Crystals that contain gold: elastic constant C33 and Debye temperature

The table below lists elastic constant C33 and Debye temperature for 10 crystals that contain gold, all calculated at the LDA level with SIESTA.

| crystal | structure | C33 (GPa) | elastic Debye temperature (K) |
|---|---|---|---|
| In3AuP2Te2 | P-4m2 | 83.8 | 194.8 |
| InAuO2 | R-3m | 367.4 | 249.4 |
| AuSn | NiAs type | 185.0 | 171.9 |
| Au3Pd | P-6m2 | 279.9 | 191.7 |
| AlAuTe2 | I-42d | 75.2 | 178.8 |
| AuPd | P4/mmm | 230.5 | 217.9 |
| LiAu3O2 | R-3m | 133.8 | 102.1 |
| Ag3Au2 | R-3m | 239.7 | 204.3 |
| GaAuTe2 | I-42d | 72.7 | 173.3 |
| NaAuSe | P6_3/mmc | 34.4 | 164.9 |

At 367.4 GPa, the elastic constant C33 of InAuO2 is the highest in the set, while NaAuSe comes lowest with 34.4 GPa. In general, the Debye temperature is higher where the elastic constant C33 is higher, with some exceptions. The trend does not hold for LiAu3O2 and GaAuTe2. Although LiAu3O2 has the higher elastic constant C33 (133.8 GPa against 72.7 GPa), its Debye temperature is lower: 102.1 K against 173.3 K. Averaged over the 3 crystals that contain tellurium, the elastic constant C33 is 77.2 GPa, compared with 210.1 GPa for all others.